# Films that contain strontium: ionisation energy and minimum direct gap

Here we collect the ionisation energy and minimum direct gap of 8 films that contain strontium. Every value was calculated with PBEsol, using VASP 6.6.1.

```
crystal	crystal structure	film	ionisation energy (eV)	minimum direct gap (eV)
Sr2MgWO6(100)	I4/m	8.3 Å	5.4	1.85
SrTe(110)	rock salt	11.7 Å	4.0	1.33
SrCa3O4(11-20)	R-3m	5.2 Å	3.2	1.41
SrZrO3(100)	Pnma	11.6 Å	5.9	3.59
SrF2(111)	fluorite	6.6 Å	7.7	6.49
SrSe(110)	rock salt	15.4 Å	4.1	1.73
SrCdSnH2(11-20)	P3m1	14.2 Å	4.1	0.66
SrSb2O6(10-11)	P-31m	3.5 Å	6.5	2.07
```

No crystal here goes above the minimum direct gap of SrF2(111), which is 6.49 eV, or below that of SrCdSnH2(11-20), which is 0.66 eV. As a rule of thumb, the ionisation energy tends to be higher where the minimum direct gap is larger. There are exceptions. Not every crystal fits, though. SrCa3O4(11-20) has a larger minimum direct gap than SrCdSnH2(11-20) (1.41 eV against 0.66 eV), yet a lower ionisation energy (3.2 eV against 4.1 eV).